For 10 crystals that contain palladium, we report the mean nearest-neighbour distance, formation energy and density of states near the Fermi level as obtained from calculations with r2SCAN-L, run in VASP 6.6.1.

| crystal | mean nearest-neighbour distance (Å) | formation energy (eV/atom) | DOS within 0.2 eV of the Fermi level (states/eV per atom) |
|---|---|---|---|
| Ta3Pd (Pm-3n) | 2.67 | -0.12 | 1.1 |
| Co6PdRu (Pmm2) | 2.46 | 0.14 | 1.0 |
| Co6NiPd (Pmm2) | 2.46 | 0.04 | 0.9 |
| PdTe (wurtzite) | 2.61 | -0.12 | 0.9 |
| PdTe (zinc blende) | 2.61 | -0.12 | 0.9 |
| PdTe (rock salt) | 2.80 | -0.26 | 0.6 |
| GaAuPd2Sn (P3m1) | 2.64 | -0.27 | 0.4 |
| AgAuPd2Sn (P3m1) | 2.72 | -0.18 | 0.4 |
| Pd4SiGe (P4/mmm) | 2.49 | -0.46 | 0.3 |
| NiPdSi2 (Pmc2_1) | 2.34 | -0.39 | 0.3 |

Across the table, crystals with a higher density of states near the Fermi level tend to have a higher formation energy as well, although the trend is not strict. Set against Co6NiPd, Ta3Pd breaks the pattern: with 1.1 states/eV per atom its density of states near the Fermi level is higher than the 0.9 states/eV per atom of Co6NiPd, but with -0.12 eV/atom its formation energy is lower than the 0.04 eV/atom of Co6NiPd.